**Values of density and volume per atom in a set of crystals that contain ruthenium**

For 18 crystals that contain ruthenium, the density and volume per atom were calculated with r2SCAN using VASP 6.6.1, and the results are collected below.

| crystal | structure | density (g/cm³) | volume per atom (Å³) |
|---|---|---|---|
| Sr2RuSnO6 | P4/mmm | 6.330 | 12.9 |
| Al2CuRu | P4/mmm | 6.915 | 13.1 |
| Al4CoNiRu2 | Cmmm | 7.123 | 12.5 |
| Al6Co2NiRu3 | Cmmm | 7.142 | 12.4 |
| V2Ru3MoSi3 | Amm2 | 7.909 | 13.7 |
| AlRuBi2O6 | R-3m | 8.864 | 12.0 |
| CoPt2RuSi4 | Pm | 9.963 | 13.8 |
| Al4NiPt2Ru | Cmmm | 10.204 | 13.4 |
| LuRu3B2 | P6/mmm | 10.735 | 12.9 |
| AlRu7 | P-6m2 | 11.224 | 13.6 |
| TaRuC2 | P-6 | 11.287 | 11.3 |
| TaNbRuC | P-6m2 | 11.636 | 13.8 |
| TiTaNbRu9 | P4mm | 11.837 | 14.4 |
| TaNb2Ru9 | Cmmm | 12.138 | 14.6 |
| RhRu3 | Pmm2 | 12.410 | 13.6 |
| Ru3W | R-3m | 14.020 | 14.4 |
| RuW3 | P2/m | 17.533 | 15.5 |
| Ir5Ru | C2/m | 20.755 | 14.2 |

Across the table, a larger volume per atom and a higher density generally occur together. Exceptions exist. One is Al2CuRu, whose volume per atom of 13.1 Å³ is larger than the 11.3 Å³ of TaRuC2, while its density of 6.915 g/cm³ is lower than the 11.287 g/cm³ of TaRuC2. Density equals the mean atomic mass divided by the volume per atom. With mass in u and volume in Å³, multiplying by 1.6605 gives g/cm³. The largest volume per atom in the table belongs to RuW3 (15.5 Å³), the smallest volume per atom to TaRuC2 (11.3 Å³). Whether each of these crystals can actually be made is not settled by such calculations, and some are known only in theory.